For 10 crystals that contain nitrogen, the table gives the formation energies, as calculated with r2SCAN in VASP. Mean atomic mass: taken from the formula, not from the calculations.

```json
[
  {"crystal": "Hf8Mo4CN3 (P-3m1)", "mean atomic mass (u)": 116.61, "formation energy (eV/atom)": -0.724},
  {"crystal": "AlIn3Sb3N (R3m)", "mean atomic mass (u)": 93.84, "formation energy (eV/atom)": -0.072},
  {"crystal": "ZrHfN2 (P-6m2)", "mean atomic mass (u)": 74.43, "formation energy (eV/atom)": -1.957},
  {"crystal": "TaNb2N3 (P2/m)", "mean atomic mass (u)": 68.13, "formation energy (eV/atom)": -1.107},
  {"crystal": "TaCo2N3 (C2/m)", "mean atomic mass (u)": 56.81, "formation energy (eV/atom)": -0.255},
  {"crystal": "ZrHfTi2N4 (Cccm)", "mean atomic mass (u)": 52.68, "formation energy (eV/atom)": -1.952},
  {"crystal": "Zr2CN (Pmmn)", "mean atomic mass (u)": 52.12, "formation energy (eV/atom)": -1.392},
  {"crystal": "Y3GeN3O2 (Fmm2)", "mean atomic mass (u)": 45.93, "formation energy (eV/atom)": -2.128},
  {"crystal": "AlB3As2N2 (Imm2)", "mean atomic mass (u)": 29.66, "formation energy (eV/atom)": -0.118},
  {"crystal": "B2AsN (Pmn2_1)", "mean atomic mass (u)": 27.64, "formation energy (eV/atom)": -0.008}
]
```

In this table, mean atomic mass and formation energy show no clear relation. Of the crystals, 3 contain zirconium. Their mean formation energy is -1.767 eV/atom, against -0.630 eV/atom for the others.